This table holds calculated values of the band gap and lattice parameter c for 6 crystals of space group Cm that contain nitrogen. The calculations were done in SIESTA at the vdW-DF level.

| crystal | band gap (eV) | c (Å) |
|---|---|---|
| YSc3AlN5 | 0.46 | 7.936 |
| Sc3AlInN5 | 1.29 | 7.871 |
| Sc3AlGaN5 | 1.01 | 7.704 |
| ZrTa2CN2 | 0.00 | 5.476 |
| Ta2NbCN2 | 0.00 | 5.351 |
| TiTa2CN2 | 0.00 | 5.334 |

If we separate out the 3 crystals that contain tantalum, their band gap averages 0.00 eV. For the rest, the average is 0.92 eV. There is a general tendency for the lattice parameter c to be larger in crystals whose band gap is larger. Compare Sc3AlInN5 with YSc3AlN5. Although the band gap of Sc3AlInN5 (1.29 eV) is larger than that of YSc3AlN5 (0.46 eV), the lattice parameter c of Sc3AlInN5 (7.871 Å) is smaller than that of YSc3AlN5 (7.936 Å).